## Shear modulus and mean nearest-neighbour distance of crystals that contain silicon: calculated values

Calculations with rev-vdW-DF2 in VASP 6.6.1 gave the shear modulus and mean nearest-neighbour distance shown below for 6 crystals that contain silicon.

```
crystal    structure  shear modulus (GPa)  mean nearest-neighbour distance (Å)
InSiTe3        P-31m                 15.1                                2.592
SiC      zinc blende                188.0                                1.893
SiC           P6_3mc                187.4                                1.892
RuSi       CsCl type                108.8                                2.537
SiS2        P4_2/nmc                 21.1                                2.163
ScSiTe3        P-31m                 17.4                                2.574
```

As a rule, the mean nearest-neighbour distance is smaller for the crystals whose shear modulus is higher. One exception is SiC (zinc blende) against SiC (P6_3mc): SiC (zinc blende) has the higher shear modulus (188.0 GPa against 187.4 GPa), yet its mean nearest-neighbour distance is larger (1.893 Å against 1.892 Å). Of all entries, InSiTe3 has the largest mean nearest-neighbour distance (2.592 Å). The smallest belongs to SiC (P6_3mc) (1.892 Å).